The table below lists the net spin moment per atom and density of states near the Fermi level of 6 films that contain platinum. All values were calculated with revPBE using FLEUR. The crystal structures were relaxed beforehand with PBEsol, a different method from the one used for these values.

| crystal | crystal structure | film | net moment per atom (μB) | DOS within 0.2 eV of the Fermi level (states/eV per atom) |
|---|---|---|---|---|
| Fe2Ni3Pt3(111) | – | 8 Å, Pt at the surface | 1.1 | 0.764 |
| FePt(11-20) | R-3m | 9.4 Å | 1.6 | 0.870 |
| CoPt(111) | – | 8 Å, Pt at the surface | 1.0 | 0.890 |
| MnPt3(111) | Cu3Au type | 6.7 Å | 1.1 | 1.065 |
| Mn2PtIr(001) | C2/m | 4.3 Å | 1.9 | 1.121 |
| VPt3(111) | Cu3Au type | 8.9 Å | 0.2 | 1.149 |

For these crystals the net spin moment per atom does not follow the density of states near the Fermi level in any clear way.